Calculations with PBEsol, run in Quantum ESPRESSO, provide the band gap, surface energy and ionisation energy of the 14 films with (11-20) faces that contain fluorine below.

```
crystal          crystal structure    film  band gap (eV)  surface energy (J/m²)  ionisation energy (eV)
Sc3C2F(11-20)                P-3m1   9.9 Å           0.44                    2.1                   3.301
LaOF(11-20)                   R-3m   4.0 Å           3.72                    0.8                   5.009
MgZnNF(11-20)                P-6m2   7.0 Å           1.43                    0.6                   4.593
SrCaF4(11-20)                 R-3m   7.9 Å           5.70                    0.6                   6.685
LaH2F(11-20)                P6/mmm   4.1 Å           3.07                    0.5                   4.822
YTeF(11-20)                   R-3m   8.2 Å           1.07                    0.5                   4.655
Ba2CaF6(11-20)               P-3m1   6.3 Å           5.44                    0.4                   6.262
LaAgF4(11-20)                 R-3m   8.3 Å           2.54                    0.4                   5.396
BaCaF4(11-20)                 R-3m  10.3 Å           5.50                    0.4                   6.364
AgHF2(11-20)                  R-3m   3.7 Å           2.51                    0.2                   6.457
TiTl2F6(11-20)               P-3m1  11.8 Å           3.76                    0.2                   7.668
BaSrI2F2(11-20)               R-3m   6.4 Å           3.22                    0.2                   5.482
CaHgI2F2(11-20)               R-3m   5.9 Å           2.16                    0.2                   6.133
CsNbF6(11-20)                  R-3   8.0 Å           5.65                    0.1                   9.591
```

In most pairs of crystals, the one with the larger band gap also has the higher ionisation energy. Compared with AgHF2(11-20), LaOF(11-20) has a larger band gap (3.72 eV against 2.51 eV) and still an ionisation energy that is lower (5.009 eV against 6.457 eV).